For 10 point defects in crystals that contain selenium, the table reports the gap between filled and empty levels, outward shift of the neighbours and maximum shift of a host atom, computed at the r2SCAN level in VASP.

```
crystal      crystal structure                                             defect  gap between filled and empty levels (eV)  mean outward shift of neighbours (Å)  max. shift of a host atom (Å)
Mg4TeSe2S                   Cm                 S-on-Te antisite, cell of 32 atoms                                       2.8                                  -0.3                            0.3
Cd6SeS5                     Cm          S vacancy (site 4 of 5), cell of 23 atoms                                       1.7                                  -0.2                            0.9
Ga4Se3S                      –                 S vacancy, sheet, cell of 31 atoms                                       1.2                                  -0.2                            0.5
Cd2TeSe                  P-4m2                Se-on-Te antisite, cell of 32 atoms                                       0.9                                  -0.1                            0.1
Pb5Se3S2                  C2/m         Se vacancy (site 2 of 2), cell of 29 atoms                                       0.4                                  -0.1                            0.1
Zr2Sn2Se3S5                 Cm          S vacancy (site 3 of 3), cell of 23 atoms                                       0.0                                   0.3                            0.5
MnSbSe2I                  C2/m                Mn-on-Sb antisite, cell of 30 atoms                                       0.0                                  -0.1                            0.2
InCuGeSe4                  I-4                Cu-on-In antisite, cell of 35 atoms                                       0.0                                  -0.2                            0.2
InAgSe2                  I-42d                Ag-on-Se antisite, cell of 32 atoms                                       0.0                                   0.1                            0.5
Hg6Te3Se2S                P3m1  Hg-on-Se antisite (site 2 of 2), cell of 36 atoms                                       0.0                                   0.2                            0.5
```

The outward shift of the neighbours ranges from -0.3 Å for the S-on-Te antisite in Mg4TeSe2S to 0.3 Å for the S vacancy in Zr2Sn2Se3S5. A larger gap between filled and empty levels goes, for most of the crystals, with a smaller outward shift of the neighbours. One case that departs from this is the Se-on-Te antisite in Cd2TeSe, whose gap between filled and empty levels of 0.9 eV exceeds the 0.0 eV of the Cu-on-In antisite in InCuGeSe4, while its outward shift of the neighbours of -0.1 Å is larger than the -0.2 Å of the Cu-on-In antisite in InCuGeSe4.